The minimum direct gaps shown here for 11 crystals that contain caesium were obtained by calculation, with WC as the method and ABINIT as the program. Before these calculations, the structures had been relaxed with a different method, PBEsol. The column for mean atomic mass is determined by the formula alone, not by the calculations.

| crystal | structure | minimum direct gap (eV) | mean atomic mass (u) |
|---|---|---|---|
| CsRbSnI3Br3 | C2 | 0.6 | 106 |
| CsPbI3 | cubic perovskite | 1.2 | 144 |
| CsPbBr3 | cubic perovskite | 1.4 | 116 |
| Cs2Pt3Se2S2 | Fmm2 | 1.5 | 119 |
| CsRbTlBiCl6 | F-43m | 1.7 | 84 |
| CsLaTe2 | R-3m | 1.9 | 132 |
| Cs2PtCl6 | Fm-3m | 1.9 | 75 |
| CsBrF | I4/mmm | 2.7 | 77 |
| Cs2IF | P4/mbm | 3.2 | 103 |
| Cs3TaO8 | I-42m | 3.4 | 59 |
| CsRbYTlCl6 | F-43m | 3.9 | 72 |

The largest minimum direct gap in the table belongs to CsRbYTlCl6, at 3.9 eV, and the smallest to CsRbSnI3Br3, at 0.6 eV. On the whole, crystals with a higher mean atomic mass have a smaller minimum direct gap, though there are exceptions. CsLaTe2 does not fit this tendency: its mean atomic mass is higher than that of CsRbSnI3Br3 (132 u against 106 u), yet its minimum direct gap is larger (1.9 eV against 0.6 eV). Another case runs against the tendency. Cs2IF has a higher mean atomic mass than Cs2PtCl6, 103 u compared with 75 u, but its minimum direct gap of 3.2 eV is larger than the 1.9 eV found for Cs2PtCl6.